**Computed mean nearest-neighbour distance and density of crystals of space group P4_2/mnm**

Using UPET and PET-MAD-S 1.6, the mean nearest-neighbour distance and density were calculated for 8 crystals of space group P4_2/mnm. The results are tabulated below. The mean atomic mass requires no calculation beyond the chemical formula of each crystal.

| crystal | mean nearest-neighbour distance (Å) | density (g/cm³) | mean atomic mass (u) |
|---|---|---|---|
| TiO2 | 1.9468 | 4.251 | 26.6 |
| Li2PtF6 | 1.9600 | 5.486 | 35.9 |
| Li2TiF6 | 1.9004 | 3.081 | 19.5 |
| MgO | 1.9532 | 2.706 | 20.2 |
| Au2C | 2.1216 | 14.730 | 135.3 |
| PdF2 | 2.0223 | 5.953 | 48.1 |
| CuO | 1.9048 | 5.613 | 39.8 |
| HfO2 | 2.0829 | 9.301 | 70.2 |

There is a general tendency for the mean nearest-neighbour distance to increase along with the mean atomic mass, with some departures from it. The trend does not hold for CuO and MgO. Although the mean atomic mass of CuO is higher (39.8 u compared with 20.2 u), its mean nearest-neighbour distance of 1.9048 Å is smaller than the 1.9532 Å of MgO. The mean nearest-neighbour distance is largest for Au2C and smallest for Li2TiF6, with values of 2.1216 Å and 1.9004 Å respectively.